Calculated mean nearest-neighbour distance and minimum direct gap of sheets that contain zinc

The following 10 sheets that contain zinc are shown with mean nearest-neighbour distance and minimum direct gap. The calculations used rev-vdW-DF2 and were run in VASP.

```
crystal            form  mean nearest-neighbour distance (Å)  minimum direct gap (eV)
MgZnI4         2 layers                                 2.88                     2.17
ZnPtO2         3 layers                                 2.06                     0.84
ZnPbO2     single layer                                 2.15                     1.54
ZnBi2Te4   single layer                                 2.99                     1.00
TiZnAs2S8      2 layers                                 2.23                     0.31
ZnSnSeS        3 layers                                 2.50                     1.17
ZnPS3      single layer                                 2.15                     2.53
ZnSnTe2    single layer                                 2.73                     1.12
ZnSnS2     single layer                                 2.44                     1.86
ZnCl2          4 layers                                 2.47                     4.15
```

- The minimum direct gap is largest for ZnCl2 (4.15 eV) and smallest for TiZnAs2S8 (0.31 eV).
- In this table, the mean nearest-neighbour distance does not clearly track the minimum direct gap.
- ZnSnS2 and ZnCl2 have nearly the same mean nearest-neighbour distance, 2.44 Å and 2.47 Å. Their minimum direct gap differs clearly, 1.86 eV against 4.15 eV.